## Calculated mean nearest-neighbour distance, minimum optical phonon frequency and formation energy for crystals that contain germanium

Using the unnamed code with PBE, we obtained the mean nearest-neighbour distance, minimum optical phonon frequency and formation energy of 9 crystals that contain germanium, listed in the table below.

| crystal | mean nearest-neighbour distance (Å) | min. optical phonon at Γ (cm⁻¹) | formation energy (eV/atom) |
|---|---|---|---|
| TiNiGe2 (Pmn2_1) | 2.473 | 47.89 | -0.324 |
| MgGeN2 (R3m) | 1.894 | 154.32 | -0.336 |
| HfSi2Ge3 (Cm) | 2.454 | -82.66 | 0.140 |
| Ge3N4 (P6_3/m) | 1.854 | 105.20 | -0.001 |
| Ti2NiIrGe2 (Pmn2_1) | 2.502 | 66.39 | -0.680 |
| SiGe2Pb (P3m1) | 2.532 | 28.96 | 0.259 |
| Ge13Pb3 (P3m1) | 2.551 | 19.82 | 0.161 |
| Si2GeN4 (Pm) | 1.764 | 134.96 | -0.682 |
| Si14GeSn (P-42m) | 2.392 | 85.68 | 0.043 |

Crystals with a higher minimum optical phonon frequency mostly have a lower formation energy. Ge3N4 and Ti2NiIrGe2 go against this tendency. Ge3N4 has the higher minimum optical phonon frequency (105.20 cm⁻¹ against 66.39 cm⁻¹), yet its formation energy, -0.001 eV/atom, is higher than that of Ti2NiIrGe2, -0.680 eV/atom. Imaginary phonon frequencies appear in the table with a minus sign. A structure that has one is not stable in the form computed here.